This entry collects density, density of states near the Fermi level and Fermi velocity of 8 crystals of space group C2/m. We calculated everything with PBEsol, using GPAW 26.7.0. The mean atomic mass is not a calculated result. It follows directly from the formula.

| crystal | density (g/cm³) | mean atomic mass (u) | DOS within 0.2 eV of the Fermi level (states/eV per atom) | mean Fermi velocity (×10⁵ m/s) |
|---|---|---|---|---|
| Cu2AgPt | 12.9 | 107.51 | 0.369 | 7.1 |
| In3Au | 9.6 | 135.36 | 0.407 | 9.6 |
| InSn | 7.5 | 116.76 | 0.459 | 13.2 |
| Na | 1.1 | 22.99 | 0.475 | 10.0 |
| TaNbMo2 | 11.9 | 116.44 | 0.658 | 6.7 |
| TaNbW2 | 16.2 | 160.38 | 0.679 | 6.6 |
| IrRu | 17.8 | 146.64 | 0.907 | 6.4 |
| Cu2PtRh | 13.5 | 106.27 | 0.979 | 3.8 |

Cu2PtRh comes out with the highest density of states near the Fermi level, 0.979 states/eV per atom. The lowest density of states near the Fermi level belongs to Cu2AgPt, at 0.369 states/eV per atom. Fermi velocity and density of states near the Fermi level tend to move in opposite directions here: where the Fermi velocity is higher, the density of states near the Fermi level is mostly lower. Not every pair follows it. For InSn the Fermi velocity is 13.2 ×10⁵ m/s and for Cu2AgPt it is 7.1 ×10⁵ m/s, but the density of states near the Fermi level of InSn (0.459 states/eV per atom) is higher than that of Cu2AgPt (0.369 states/eV per atom).